The table lists the mean nearest-neighbour distance and formation energy of 16 crystals that contain carbon, calculated with PBE in the unnamed plane-wave code.

```
crystal             mean nearest-neighbour distance (Å)  formation energy (eV/atom)
TiTaAlC (P-6m2)                                  2.3287                     -0.6651
TiTaAlC (P6_3mc)                                 2.3176                     -0.7010
TiTa8AlC6 (P-6m2)                                2.2920                     -0.5840
Ta3Al2W3C4 (P-3m1)                               2.2687                     -0.2712
TaNbC2 (Imma)                                    2.2342                     -0.6389
Ta5C2N3 (R-3m)                                   2.2017                     -0.7968
TaNbC (Pm)                                       2.1947                     -0.6062
Mo3C2 (Pnma)                                     2.1733                     -0.0717
SiGeSn3C3 (R3m)                                  2.1115                      0.6781
HfSi3Ge2C2 (Pm)                                  2.0748                      0.0056
V3C2 (Pnma)                                      2.0686                     -0.5122
TaSi3Ge2C2 (Pm)                                  2.0548                      0.1005
IrCo3C (Pm-3m)                                   2.0477                      0.2728
Si7GeC2 (Cm)                                     2.0271                      0.1761
HfSiC2 (P3m1)                                    1.9925                     -0.1267
ZrSi4C5 (R3m)                                    1.9293                     -0.1238
```

The mean nearest-neighbour distance ranges from 1.9293 Å for ZrSi4C5 to 2.3287 Å for TiTaAlC (P-6m2). In this table, the mean nearest-neighbour distance tends to fall as the formation energy rises. SiGeSn3C3 has a higher formation energy than HfSiC2 (0.6781 eV/atom against -0.1267 eV/atom), yet its mean nearest-neighbour distance is larger: 2.1115 Å against 1.9925 Å.